Crystals of space group P2/c: band gap and mean nearest-neighbour distance

The band gap and mean nearest-neighbour distance shown for the following 9 crystals of space group P2/c were obtained by calculation, with HSE06 as the method and the unnamed code as the code. Mean atomic masses are derived from the formulas and are not outputs of the calculations.

```
crystal    band gap (eV)  mean nearest-neighbour distance (Å)  mean atomic mass (u)
Ta2Pd5Ir5            0.0                               2.6882                 154.6
NiWSe4               0.0                               2.4031                  93.1
TaInO4               5.3                               1.9597                  60.0
MgWS4                0.4                               2.3137                  56.1
YTaO4                5.8                               1.9708                  55.6
TaGaO4               5.2                               1.9271                  52.4
CuWO4                3.1                               1.8508                  51.9
MgWO4                5.0                               1.8654                  45.4
AlGaCu2O4            3.0                               1.8803                  36.0
```

On the whole, the mean nearest-neighbour distance and the mean atomic mass rise together: a larger mean nearest-neighbour distance mostly goes with a higher mean atomic mass. The trend does not hold for AlGaCu2O4 and CuWO4. Although AlGaCu2O4 has a larger mean nearest-neighbour distance (1.8803 Å versus 1.8508 Å), its mean atomic mass is lower, at 36.0 u compared with 51.9 u. The mean nearest-neighbour distance ranges from 1.8508 Å for CuWO4 to 2.6882 Å for Ta2Pd5Ir5.